Listed here are 10 point defects in crystals that contain indium together with their change in volume per atom, distance to the site's neighbours and substitution energy. The values come from r2SCAN+rVV10 calculations run in the unnamed code.

<table>
<tr><th>crystal</th><th>crystal structure</th><th>defect</th><th>change in volume (%)</th><th>mean distance to neighbours (Å)</th><th>substitution energy (eV)</th></tr>
<tr><td>ScGa2InO6</td><td>R3</td><td>Ge-doped, cell of 40 atoms</td><td>−0.2</td><td>1.9863</td><td>7.20</td></tr>
<tr><td>Mg2InAgS4</td><td>I-42m</td><td>Ga-doped, cell of 40 atoms</td><td>0.3</td><td>2.4169</td><td>2.96</td></tr>
<tr><td>AlIn3P4</td><td>P-42m</td><td>Pb-doped, −2.4% biaxial strain in the (001) plane, cell of 32 atoms</td><td>2.0</td><td>2.6842</td><td>2.68</td></tr>
<tr><td>TaInO4</td><td>P2/c</td><td>Ge-doped, cell of 24 atoms</td><td>−1.4</td><td>2.0821</td><td>2.52</td></tr>
<tr><td>InAs</td><td>zinc blende</td><td>Pd-doped, cell of 32 atoms</td><td>−1.4</td><td>2.4496</td><td>1.96</td></tr>
<tr><td>CuInS2</td><td>I-42d</td><td>Ag-doped, cell of 32 atoms</td><td>−0.7</td><td>2.4855</td><td>1.81</td></tr>
<tr><td>InS</td><td>Pnnm</td><td>I-doped, cell of 32 atoms</td><td>0.4</td><td>3.0306</td><td>1.25</td></tr>
<tr><td>Ga2In2TeSe3</td><td>Cm</td><td>Br-doped, +1% biaxial strain in the (100) plane, cell of 32 atoms</td><td>0.2</td><td>2.7909</td><td>0.80</td></tr>
<tr><td>InAg6Sn</td><td>Pmm2</td><td>Ge-doped, cell of 32 atoms</td><td>−0.8</td><td>2.9893</td><td>0.42</td></tr>
<tr><td>Ga3InP4</td><td>Amm2</td><td>Mg-doped, cell of 32 atoms</td><td>−0.5</td><td>2.4537</td><td>0.33</td></tr>
</table>

- At 7.20 eV, the substitution energy of Ge-doped ScGa2InO6 is the highest in the set. At the other end is Mg-doped Ga3InP4, with 0.33 eV.
- In most cases, a crystal whose substitution energy is higher has a smaller distance to the site's neighbours.
- Compare I-doped InS with Mg-doped Ga3InP4: the substitution energy is 1.25 eV for I-doped InS and 0.33 eV for Mg-doped Ga3InP4, so I-doped InS has the higher substitution energy. Its distance to the site's neighbours, however, is larger, 3.0306 Å against 2.4537 Å.

Each defect is neutral, and its energy is computed for atoms exchanged with the pure elements.